# Lattice parameter a, formation energy and density of states near the Fermi level of crystals of space group Pm-3m that contain nitrogen

Quantum ESPRESSO 7.5 was used with PBE for all entries. The table holds lattice parameter a, formation energy and density of states near the Fermi level. It covers 9 crystals of space group Pm-3m that contain nitrogen.

| crystal | a (Å) | formation energy (eV/atom) | DOS within 0.2 eV of the Fermi level (states/eV per atom) |
|---|---|---|---|
| Y3TiN4 | 4.76 | -1.56 | 0.22 |
| Sc3InN | 4.47 | -1.13 | 0.50 |
| Ti3InN4 | 4.38 | -0.98 | 0.49 |
| TiGa3N4 | 4.30 | -0.30 | 0.28 |
| Ti3NbN4 | 4.30 | -1.55 | 0.44 |
| HgIr3N | 4.16 | 0.73 | 0.85 |
| CdIr3N | 4.14 | 0.55 | 0.84 |
| ZnIr3N | 4.07 | 0.49 | 0.77 |
| PdCu3N | 3.88 | 0.11 | 0.11 |

The top value of the formation energy belongs to HgIr3N: 0.73 eV/atom. The bottom value belongs to Y3TiN4: -1.56 eV/atom. The formation energy tends to go against the lattice parameter a. Crystals whose lattice parameter a is larger mostly have a formation energy that is lower.

Not every pair fits. HgIr3N has the larger lattice parameter a, 4.16 Å compared with 3.88 Å for PdCu3N. Its formation energy, 0.73 eV/atom, is higher than the 0.11 eV/atom of PdCu3N. The mean formation energy is 0.59 eV/atom for the 3 crystals that contain iridium. It is -0.90 eV/atom for the remaining ones.